**Table of elastic constant C12 and lattice parameter a for crystals of space group P3m1**

We calculate the elastic constant C12 and lattice parameter a of 17 crystals of space group P3m1 with LDA, using VASP 6.6.1, and collect the results in the table below. Unlike the other columns, the mean atomic mass comes from the chemical formula, not from a calculation.

```
crystal     mean atomic mass (u)  C12 (GPa)  a (Å)
GaBSb2                     81.01       44.1  3.941
MgZnSe2                    61.91       47.3  4.041
Zn3TeS2                    64.64       47.1  3.918
ScAlGaN3                   30.61      141.0  2.999
GaInSbAs                   95.31       41.5  4.261
MgHgSe2                    95.71       47.7  4.250
Ga3AsP2                    57.67       50.1  3.865
Cd6TeSe3S2                 91.92       49.7  4.242
Al2CS                      24.51       72.2  3.411
Cd2TeSe                   107.85       42.9  4.398
Al2SbAs                    62.66       43.1  4.151
Al2InAs3                   65.59       45.4  4.082
GaAlSb2                    85.06       37.5  4.295
GaBSbP                     58.32       52.1  3.717
LiBS2                      20.47       70.0  3.287
Co2NiGe2                   64.36      192.4  3.827
MgCdSe2                    73.66       47.1  4.221
```

As the lattice parameter a rises, the elastic constant C12 tends to fall. MgHgSe2 and GaBSb2 go against the tendency. The lattice parameter a of MgHgSe2 is larger (4.250 Å, compared with 3.941 Å), and still its elastic constant C12 is higher: 47.7 GPa compared with 44.1 GPa. Cd6TeSe3S2 and Zn3TeS2 also break the trend: Cd6TeSe3S2 has the larger lattice parameter a (4.242 Å against 3.918 Å), yet its elastic constant C12 is higher (49.7 GPa against 47.1 GPa). The series MgZnSe2 47.3 GPa, MgCdSe2 47.1 GPa, MgHgSe2 47.7 GPa replaces one element by the next one down its group. The elastic constant C12 does not move in one direction throughout. Calculations like these leave open whether every crystal in the list can be made, and some of them exist only on paper.